**Calculated ionisation energy, electron affinity and minimum direct gap for films with (0001) faces**

Computed values of the ionisation energy, electron affinity and minimum direct gap are given for 8 films with (0001) faces. We used LAK within VASP. Before computing these properties, we relaxed each structure with PBEsol.

```
crystal        crystal structure                   film  ionisation energy (eV)  electron affinity (eV)  minimum direct gap (eV)
Ba3GaN3(0001)             P6_3/m                  5.7 Å                   2.793                   1.894                      1.0
Na3Bi(0001)             P6_3/mmc                 19.3 Å                   2.834                   2.683                      0.2
C(0001)                 P6_3/mmc       10.4 Å, H-capped                   3.358                   0.509                      2.8
Mg3P2(0001)                P-3m1                 13.0 Å                   4.036                   1.675                      2.5
Te(0001)                  P3_121                 11.9 Å                   5.186                   4.834                      0.6
Si3N4(0001)               P6_3/m                  5.8 Å                   6.436                   3.516                      2.9
Al2O3(0001)                 R-3c                 13.0 Å                   7.085                   1.443                      5.6
SiO2(0001)                     –  7 Å, O at the surface                   8.900                   4.659                      4.3
```

Among these crystals, the ionisation energy is highest for SiO2(0001) (8.900 eV). It is lowest for Ba3GaN3(0001) (2.793 eV). In most cases, the crystals with a larger minimum direct gap also have a higher ionisation energy. C(0001) and Te(0001) form an exception. C(0001) leads in minimum direct gap, with 2.8 eV against 0.6 eV. Its ionisation energy is lower nonetheless, with 3.358 eV against 5.186 eV.